### Calculated values of formation energy and band gap, crystals of space group C2/c that contain silicon

This table collects calculated formation energy and band gap for 8 crystals of space group C2/c that contain silicon. The calculations used PBEsol and were carried out in VASP. The mean atomic mass is not a calculated result but follows directly from the formula.

<table>
<tr><th>crystal</th><th>formation energy (eV/atom)</th><th>band gap (eV)</th><th>mean atomic mass (u)</th></tr>
<tr><td>Co2NiSi6</td><td>−0.57</td><td>0.000</td><td>38</td></tr>
<tr><td>AuSi2Sb2</td><td>0.12</td><td>0.000</td><td>99</td></tr>
<tr><td>HfSiGe</td><td>−0.57</td><td>0.000</td><td>93</td></tr>
<tr><td>Si6Sn5</td><td>0.27</td><td>0.000</td><td>69</td></tr>
<tr><td>NaSi</td><td>−0.01</td><td>1.115</td><td>26</td></tr>
<tr><td>ScInSi2O7</td><td>−2.81</td><td>3.550</td><td>30</td></tr>
<tr><td>NaScSi2O6</td><td>−3.00</td><td>5.093</td><td>22</td></tr>
<tr><td>Al2SiO5</td><td>−3.00</td><td>5.766</td><td>20</td></tr>
</table>

A mean formation energy of −2.94 eV/atom is found for the 3 crystals that contain oxygen. The other crystals average −0.15 eV/atom. The band gap mostly decreases as the formation energy increases, with some exceptions. NaSi is an exception to this: its formation energy is higher than that of Co2NiSi6 (−0.01 eV/atom against −0.57 eV/atom), yet its band gap is larger (1.115 eV against 0.000 eV).